For 10 point defects in crystals that contain iron, the table gives change in volume per atom, distance to the site's neighbours and substitution energy as calculated with PBEsol in the unnamed code.

| crystal | crystal structure | defect | change in volume (%) | mean distance to neighbours (Å) | substitution energy (eV) |
|---|---|---|---|---|---|
| CaFeP2O7 | P-1 | Ge-doped, cell of 44 atoms | 1.468 | 1.75 | 2.29 |
| VAl2Fe4W | P4/mmm | Zn-doped, cell of 32 atoms | 1.246 | 2.53 | 1.43 |
| LaFeSi | P4/nmm | Cr-doped, cell of 24 atoms | 0.786 | 2.40 | 1.04 |
| LiFeP | P4/nmm | Cu-doped, cell of 24 atoms | 0.358 | 2.30 | 0.85 |
| FeAg2SnS4 | Fmm2 | Bi-doped, cell of 32 atoms | 1.354 | 2.68 | 0.59 |
| FeNi3B4 | Pm | Mo-doped, cell of 32 atoms | 2.507 | 2.20 | 0.46 |
| FeAs2 | Pnnm | Co-doped, cell of 24 atoms | 0.270 | 2.35 | -0.03 |
| In2FeS4 | spinel | Br-doped, cell of 28 atoms | 1.480 | 2.45 | -0.11 |
| BaFeO3 | P6_3/mmc | Mn-doped, cell of 30 atoms | 0.589 | 1.91 | -1.06 |
| ScFeBi2O6 | R3 | Al-doped, cell of 40 atoms | -1.443 | 1.96 | -4.64 |

Of all entries, Bi-doped FeAg2SnS4 has the largest distance to the site's neighbours (2.68 Å) and Ge-doped CaFeP2O7 the smallest (1.75 Å). Here the substitution energy says little about the distance to the site's neighbours. Each defect is neutral, and its energy counts atoms as exchanged with the pure elements.